### Survey of density and mean nearest-neighbour distance across crystals that contain titanium

Listed below are the density and mean nearest-neighbour distance of 14 crystals that contain titanium, as obtained from calculations at the SevenNet-0+D3(BJ) level with SevenNet 0.13.0. The mean atomic mass requires no calculation of the kind reported here, since it is fixed by the chemical formula.

| crystal | structure | density (g/cm³) | mean atomic mass (u) | mean nearest-neighbour distance (Å) |
|---|---|---|---|---|
| TiSnO4 | Cmmm | 5.6 | 38 | 1.9898 |
| TiO2 | fluorite | 4.8 | 27 | 2.0759 |
| TiSiO4 | Cmmm | 4.2 | 23 | 1.8174 |
| ZrTiPb2O6 | P4/mcc | 8.1 | 65 | 2.1323 |
| TiGeO4 | Cmmm | 5.1 | 31 | 1.9170 |
| CaTiO3 | cubic perovskite | 3.9 | 27 | 2.0915 |
| Sr2ZrTiO6 | Amm2 | 5.0 | 41 | 2.0754 |
| SrCaTi2O6 | P4/mmm | 4.5 | 32 | 2.0979 |
| Ba3ZrTi2O9 | Cmm2 | 5.9 | 50 | 2.1219 |
| ZrTiO4 | Cmmm | 4.8 | 34 | 1.9964 |
| TiZn2SnO6 | R3 | 5.9 | 39 | 1.9716 |
| TiSi3O8 | R3m | 1.9 | 22 | 1.6320 |
| ZrTiSe2S2 | P3m1 | 4.8 | 60 | 2.5333 |
| ZrTiGe2O8 | I-4 | 5.6 | 34 | 1.8404 |

On the whole, a higher mean atomic mass is accompanied by a higher density. An exception is ZrTiSe2S2. Its mean atomic mass (60 u) is higher than that of ZrTiGe2O8 (34 u), yet its density, 4.8 g/cm³, is lower than the 5.6 g/cm³ of ZrTiGe2O8. Although the atoms of ZrTiSe2S2 are heavier, it is the less dense of the two. This follows from the volume per atom, which is 20.947 Å³ for ZrTiSe2S2 against 10.148 Å³ for ZrTiGe2O8. In the sequence TiSiO4 4.2 g/cm³, TiGeO4 5.1 g/cm³, TiSnO4 5.6 g/cm³, only one element changes, descending one group of the periodic table, and each step raises the density. The highest density in the table belongs to ZrTiPb2O6, with 8.1 g/cm³. At the other end of the range lies TiSi3O8, with 1.9 g/cm³. Crystals that contain zirconium, 6 in number, show a mean density of 5.7 g/cm³, while the others show 4.5 g/cm³.